# Results for gallium-doped crystals that contain nitrogen, substitution energy and gap between filled and empty levels

With PBE in CP2K, the substitution energy and gap between filled and empty levels were calculated for 6 gallium-doped crystals that contain nitrogen. The results are listed in the table.

| crystal | crystal structure | defect | substitution energy (eV) | gap between filled and empty levels (eV) |
|---|---|---|---|---|
| YAl3N4 | C2/m | Ga-doped, cell of 32 atoms | 2.22 | 1.85 |
| YScInN3 | Imm2 | Ga-doped, cell of 30 atoms | −0.25 | 1.16 |
| Sc3InN4 | Pmmm | Ga-doped, cell of 32 atoms | −0.59 | 0.70 |
| ScN | rock salt | Ga-doped, cell of 32 atoms | 4.43 | 0.16 |
| Zn2GeSnN4 | Pc | Ga-doped, cell of 32 atoms | 1.13 | 0.00 |
| Si3Ge3N8 | Pm | Ga-doped, cell of 28 atoms | 0.70 | 0.00 |

The gap between filled and empty levels and the substitution energy are not related in any clear way here.

The defect energies are for neutral defects, with atoms exchanged with the pure elements.